I calculated the density and bulk modulus of 14 crystals that contain lanthanum with SevenNet-0 in SevenNet 0.13.0 and list the results in the table below.

| crystal | density (g/cm³) | bulk modulus (GPa) |
|---|---|---|
| LaNbSi2O8 (I-4m2) | 4.731 | 169.5 |
| La2AlFeO6 (Fm-3m) | 6.489 | 169.1 |
| LaScO3 (cubic perovskite) | 5.681 | 161.7 |
| KLaZrSnO6 (I4/mmm) | 5.662 | 151.8 |
| La2Ti3MnO10 (I-4m2) | 5.104 | 131.1 |
| LaGdP2O8 (I-4m2) | 5.024 | 115.6 |
| LaMnCuIr2As12 (P-1) | 8.092 | 109.2 |
| La2YAlO6 (P2_1) | 5.335 | 103.9 |
| LaCN2F (Cmcm) | 4.880 | 94.3 |
| LaCdNiSi (Cmmm) | 6.734 | 77.3 |
| LaCeCu2Sn2 (P-6m2) | 7.386 | 60.7 |
| La6ZnInC2 (P4/mmm) | 6.072 | 51.0 |
| LaPbO (P4/nmm) | 7.928 | 51.0 |
| Ca2LaSiP (P4mm) | 2.826 | 35.1 |

I find the highest density for LaMnCuIr2As12 and the lowest for Ca2LaSiP, at 8.092 g/cm³ and 2.826 g/cm³ respectively. No consistent trend links the density to the bulk modulus among these crystals. Averaged over the 3 crystals that contain silicon, the density is 4.764 g/cm³. The remaining crystals average 6.150 g/cm³.